**Films that contain aluminium: work function and density of states near the Fermi level**

For each of 14 films that contain aluminium the table gives work function and density of states near the Fermi level from PBEsol calculations run in VASP.

| crystal | crystal structure | film | work function (eV) | DOS within 0.2 eV of the Fermi level (states/eV per atom) |
|---|---|---|---|---|
| MnAl(110) | P4/mmm | 15.5 Å | 4.622 | 0.662 |
| Mn2AlInGe2(001) | – | 12 Å, In at the surface | 4.609 | 0.477 |
| Al7Rh2Ru2(001) | – | 9 Å, Ru at the surface | 4.435 | 0.684 |
| Ti2NbAl3(10-10) | P-3m1 | 7.8 Å | 4.087 | 0.890 |
| Al5Cu3Ru2(100) | C2/m | 6.1 Å | 4.604 | 0.473 |
| SrAl2Ga2(010) | Imm2 | 4.5 Å | 3.859 | 0.605 |
| YAlSi(110) | Cmcm | 7.4 Å | 3.948 | 0.577 |
| Al6NiPt3(11-20) | P3m1 | 4.2 Å | 4.790 | 0.584 |
| AlAu2(001) | I4/mmm | 8.7 Å | 4.810 | 0.333 |
| TiAl2Cu(100) | Pmn2_1 | 6.2 Å | 4.452 | 0.686 |
| AlIn2P3(10-10) | P-3m1 | 9.8 Å | 4.518 | 0.278 |
| AlNi(11-20) | R-3m | 8.1 Å | 4.354 | 0.601 |
| Al4GaCo(001) | – | 13 Å, Ga at the surface | 4.168 | 0.473 |
| AlFeCo2(010) | – | 8 Å, Al at the surface | 4.761 | 0.954 |

The largest work function belongs to AlAu2(001), at 4.810 eV, and the smallest work function to SrAl2Ga2(010), at 3.859 eV. No consistent trend links density of states near the Fermi level and work function in these data. For YAlSi(110), the density of states near the Fermi level is 0.577 states/eV per atom and the work function is 3.948 eV. For Al6NiPt3(11-20), they are 0.584 states/eV per atom and 4.790 eV. The densities of states near the Fermi level nearly agree, while the work functions do not.